## Table of substitution energy, distance to the site's neighbours and change in volume per atom for sulfur-doped crystals that contain nitrogen

Each row is one of 7 sulfur-doped crystals that contain nitrogen. The columns give the substitution energy, distance to the site's neighbours and change in volume per atom. These were calculated in GPAW with PBE.

```
crystal	crystal structure	defect	substitution energy (eV)	mean distance to neighbours (Å)	change in volume (%)
ZnGeN2	R3m	S-doped, cell of 28 atoms	0.71	2.3602	5.9
Ge5SnN8	R-3m	S-doped, cell of 28 atoms	1.24	2.3469	5.4
ScAl5N6	R3	S-doped, cell of 24 atoms	2.45	2.3665	5.3
Si3Ge3N8	Pm	S-doped, cell of 28 atoms	3.39	2.2440	4.9
CdSiN2	R3m	S-doped, cell of 28 atoms	1.01	2.1120	4.8
BN	wurtzite	S-doped, cell of 36 atoms	8.25	1.8045	4.3
B2AsN	P-4m2	S-doped, cell of 32 atoms	-0.11	1.9361	-1.1
```

The substitution energy is highest for S-doped BN (8.25 eV) and lowest for S-doped B2AsN (-0.11 eV). No clear tendency connects the substitution energy with the distance to the site's neighbours in these crystals.